### Density of states near the Fermi level and distance to the site's neighbours of point defects in crystals that contain nitrogen

The 14 point defects in crystals that contain nitrogen in the table come with their density of states near the Fermi level and distance to the site's neighbours. These are r2SCAN results from VASP.

```json
[
  {"crystal": "Al3Ga3PN5", "crystal structure": "P3m1", "defect": "Pb-doped, cell of 36 atoms", "DOS within 0.4 eV of the Fermi level (states/eV per atom)": 0.090, "mean distance to neighbours (Å)": 2.4490},
  {"crystal": "HfN", "crystal structure": "rock salt", "defect": "P-doped, cell of 32 atoms", "DOS within 0.4 eV of the Fermi level (states/eV per atom)": 0.285, "mean distance to neighbours (Å)": 2.4094},
  {"crystal": "W3Mo5N8", "crystal structure": "P-6m2", "defect": "4.17% S", "DOS within 0.4 eV of the Fermi level (states/eV per atom)": 0.400, "mean distance to neighbours (Å)": 2.3205},
  {"crystal": "NbN", "crystal structure": "WC type", "defect": "5.56% Zn", "DOS within 0.4 eV of the Fermi level (states/eV per atom)": 0.216, "mean distance to neighbours (Å)": 2.3066},
  {"crystal": "ScN", "crystal structure": "rock salt", "defect": "12.5% Zr", "DOS within 0.4 eV of the Fermi level (states/eV per atom)": 0.099, "mean distance to neighbours (Å)": 2.2458},
  {"crystal": "ZrTi2N3", "crystal structure": "Immm", "defect": "10% Mn", "DOS within 0.4 eV of the Fermi level (states/eV per atom)": 0.373, "mean distance to neighbours (Å)": 2.2324},
  {"crystal": "Zr2TiN3", "crystal structure": "P2/m", "defect": "25% Nb", "DOS within 0.4 eV of the Fermi level (states/eV per atom)": 0.392, "mean distance to neighbours (Å)": 2.2246},
  {"crystal": "HfTiN2", "crystal structure": "P-3m1", "defect": "5.56% C", "DOS within 0.4 eV of the Fermi level (states/eV per atom)": 0.336, "mean distance to neighbours (Å)": 2.2149},
  {"crystal": "Ti2CrN3", "crystal structure": "P-3m1", "defect": "25% W", "DOS within 0.4 eV of the Fermi level (states/eV per atom)": 0.371, "mean distance to neighbours (Å)": 2.1769},
  {"crystal": "Ta2N", "crystal structure": "P-31m", "defect": "16.7% O", "DOS within 0.4 eV of the Fermi level (states/eV per atom)": 0.407, "mean distance to neighbours (Å)": 2.1756},
  {"crystal": "TiNbN2", "crystal structure": "I4_1/amd", "defect": "25% Ta", "DOS within 0.4 eV of the Fermi level (states/eV per atom)": 0.454, "mean distance to neighbours (Å)": 2.1572},
  {"crystal": "TiWN2", "crystal structure": "P3m1", "defect": "25% O", "DOS within 0.4 eV of the Fermi level (states/eV per atom)": 0.478, "mean distance to neighbours (Å)": 2.1517},
  {"crystal": "TiN", "crystal structure": "rock salt", "defect": "Al-doped, cell of 32 atoms", "DOS within 0.4 eV of the Fermi level (states/eV per atom)": 0.378, "mean distance to neighbours (Å)": 2.0446},
  {"crystal": "CaN2", "crystal structure": "I4/mmm", "defect": "O-doped, cell of 24 atoms", "DOS within 0.4 eV of the Fermi level (states/eV per atom)": 0.454, "mean distance to neighbours (Å)": 1.5108}
]
```

On the whole, the density of states near the Fermi level is lower in crystals whose distance to the site's neighbours is larger. Compare W3Mo5N8 with 4.17% S (distance to the site's neighbours 2.3205 Å, density of states near the Fermi level 0.400 states/eV per atom) with HfTiN2 with 5.56% C (distance to the site's neighbours 2.2149 Å, density of states near the Fermi level 0.336 states/eV per atom). Here the crystal with the larger distance to the site's neighbours has the higher density of states near the Fermi level.

Compare ScN with 12.5% Zr and HfTiN2 with 5.56% C. The distance to the site's neighbours is almost equal (2.2458 Å and 2.2149 Å). The density of states near the Fermi level is clearly different (0.099 states/eV per atom and 0.336 states/eV per atom). The largest distance to the site's neighbours in the table belongs to Pb-doped Al3Ga3PN5, at 2.4490 Å. The smallest belongs to O-doped CaN2, at 1.5108 Å.